### Formation energy and minimum direct gap of crystals that contain gallium

This table gives calculated values of the formation energy and minimum direct gap for 6 crystals that contain gallium. The calculations used PBEsol+D3(BJ) as implemented in GPAW. The mean atomic mass in the table is not a result of the calculations but follows directly from the chemical formula.

```
crystal        structure  formation energy (eV/atom)  mean atomic mass (u)  minimum direct gap (eV)
LiGaC       half-Heusler                       0.087                 29.56                    1.939
AlGa2As2P          I-4m2                      -0.315                 57.87                    1.404
GaAlP2               R3m                      -0.427                 39.66                    1.904
ZnGa2S4              I-4                      -0.839                 47.58                    2.340
Li2Ga2TeS3            C2                      -0.961                 47.14                    2.533
GaAlN2              P3m1                      -1.039                 31.18                    2.826
```

The minimum direct gap and the formation energy broadly move in opposite directions: where the minimum direct gap is larger, the formation energy is mostly lower. The trend does not hold everywhere. Compared with AlGa2As2P, LiGaC has a larger minimum direct gap (1.939 eV against 1.404 eV), but its formation energy is higher (0.087 eV/atom against -0.315 eV/atom). LiGaC and GaAlP2 have nearly the same minimum direct gap (1.939 eV and 1.904 eV) but clearly different values of the formation energy: 0.087 eV/atom and -0.427 eV/atom. The highest formation energy in the table belongs to LiGaC (0.087 eV/atom), the lowest to GaAlN2 (-1.039 eV/atom).